Crystals that contain tantalum: elastic constant C44 and shear modulus

This memo covers 8 crystals that contain tantalum. Their elastic constant C44 and shear modulus were calculated with the unnamed code using r2SCAN+D3(BJ), and the results are tabulated below.

```
crystal	structure	C44 (GPa)	shear modulus (GPa)
TaSe2	P6_3/mmc	8.99	26.81
TaMoS4	P-6m2	11.81	34.79
NaTaO3	R-3	32.60	46.89
Sr3LiTaO6	R-3c	46.56	54.59
TaAs	I4_1md	100.89	111.94
TaP	I4_1md	125.65	137.06
Ba2TaAlO6	Fm-3m	142.85	109.36
TaNbC2	P4/mmm	200.68	246.23
```

On the whole, crystals with a higher shear modulus also have a higher elastic constant C44. Compare TaAs with Ba2TaAlO6: shear modulus 111.94 GPa against 109.36 GPa, elastic constant C44 100.89 GPa against 142.85 GPa. Here the higher shear modulus comes with a lower elastic constant C44, contrary to the tendency. For shear modulus, the extremes are TaNbC2 at 246.23 GPa and TaSe2 at 26.81 GPa, the former being the highest and the latter the lowest in the table.